The following table gives calculated minimum direct gaps for 6 crystals that contain antimony. The calculations used PBEsol+SOC and were carried out with VASP. Structural relaxation was carried out separately, with PBEsol, before the properties were computed. The mean atomic mass is not a calculated result. It follows directly from the chemical formula.

```
crystal    structure  mean atomic mass (u)  minimum direct gap (eV)
KNa4AuSb2       R-3m                 71.44                     0.92
KNa4CuSb2       R-3m                 54.77                     0.85
AlSb        wurtzite                 74.37                     0.76
GaBSbP          P3m1                 58.32                     0.73
CsMnSb        P4/nmm                103.20                     0.53
InAlSb2        P-4m2                 96.33                     0.33
```

Across the table, the minimum direct gap mostly falls as the mean atomic mass rises, though not in every case. One case that departs from this is KNa4AuSb2, whose mean atomic mass of 71.44 u exceeds the 54.77 u of KNa4CuSb2, while its minimum direct gap of 0.92 eV is larger than the 0.85 eV of KNa4CuSb2. Of the crystals listed, KNa4AuSb2 has the largest minimum direct gap (0.92 eV) and InAlSb2 the smallest (0.33 eV).